This table holds calculated band gaps of 15 crystals that contain calcium. Method: HSE06@PBE, program: GPAW 26.7.0. All geometries come from an earlier relaxation with r2SCAN. The mean atomic mass is not a calculated result. It follows from the formula. These results say nothing about whether every listed crystal can be made, and some have never existed outside of paper.

| crystal | mean atomic mass (u) | band gap (eV) |
|---|---|---|
| SrCaSi (Pnma) | 52 | 0.87 |
| CaCdBi4O12 (Pm) | 66 | 1.04 |
| Ca2NF (P-3m1) | 28 | 2.58 |
| Ca3SeS2 (P-6m2) | 44 | 3.02 |
| Ca2SO (P4/mmm) | 32 | 3.95 |
| CaC2 (R-3m) | 21 | 4.09 |
| Ca2NbBiO6 (Amm2) | 48 | 4.34 |
| Ba3CaNb2O9 (P6_3/mmc) | 52 | 5.06 |
| CaO2 (I4/mmm) | 24 | 5.11 |
| CaZrO3 (P4mm) | 36 | 5.20 |
| BaCaZrHfO6 (F-43m) | 54 | 5.28 |
| Ca2Cl2O (Cmmm) | 33 | 5.55 |
| SrCaHf2O6 (I-42m) | 58 | 6.03 |
| CaZnF4 (P4/mmm) | 30 | 6.58 |
| CaClF (P6_3/mmc) | 32 | 7.25 |

In this table the mean atomic mass and the band gap show no clear relation.